Calculated density and volume per atom for crystals of the CdI2 type

The table lists the density and volume per atom of 7 crystals of the CdI2 type, calculated with PBEsol+D4 in GPAW 26.7.0. The column of mean atomic mass is taken from the formula of each crystal.

\begin{tabular}{lrrr}
\hline
crystal & density (g/cm³) & mean atomic mass (u) & volume per atom (Å³) \\
\hline
Ti2O & 5.2 & 37.2 & 11.84 \\
TiS2 & 3.6 & 37.3 & 17.30 \\
TaS2 & 7.6 & 81.7 & 17.88 \\
TiSe2 & 5.7 & 68.6 & 19.87 \\
ZrS2 & 4.1 & 51.8 & 21.22 \\
TiTe2 & 6.9 & 101.0 & 24.34 \\
GeI2 & 5.5 & 108.8 & 33.13 \\
\hline
\end{tabular}

The volume per atom ranges from 11.84 Å³ for Ti2O to 33.13 Å³ for GeI2. Crystals with a larger volume per atom tend to have a higher mean atomic mass, though not in every case. Compared with TaS2, ZrS2 has the larger volume per atom (21.22 Å³ against 17.88 Å³) and still the lower mean atomic mass (51.8 u against 81.7 u). The series TiS2 17.30 Å³, TiSe2 19.87 Å³, TiTe2 24.34 Å³ changes a single element down its group, and the volume per atom increases throughout.